# Calculated elastic constant C12 and minimum optical phonon frequency across crystals that contain sulfur

For 8 crystals that contain sulfur, the table gives the elastic constant C12 and minimum optical phonon frequency that VASP yields at the rVV10 level.

```
crystal            C12 (GPa)  min. optical phonon at Γ (cm⁻¹)
TaSbS4 (P-6m2)            47                             19.6
Ga4TeSeS2 (P3m1)          24                             21.1
NbWS4 (P-6m2)             59                             22.4
WS2 (P6_3/mmc)            53                             25.4
WMoS4 (P-6m2)             54                             27.4
MoS2 (P6_3/mmc)           55                             29.4
PbSb2Te2S2 (R-3m)         23                             30.5
WS2 (R3m)                 54                            280.2
```

Across the table, the elastic constant C12 gives no clear guide to the minimum optical phonon frequency.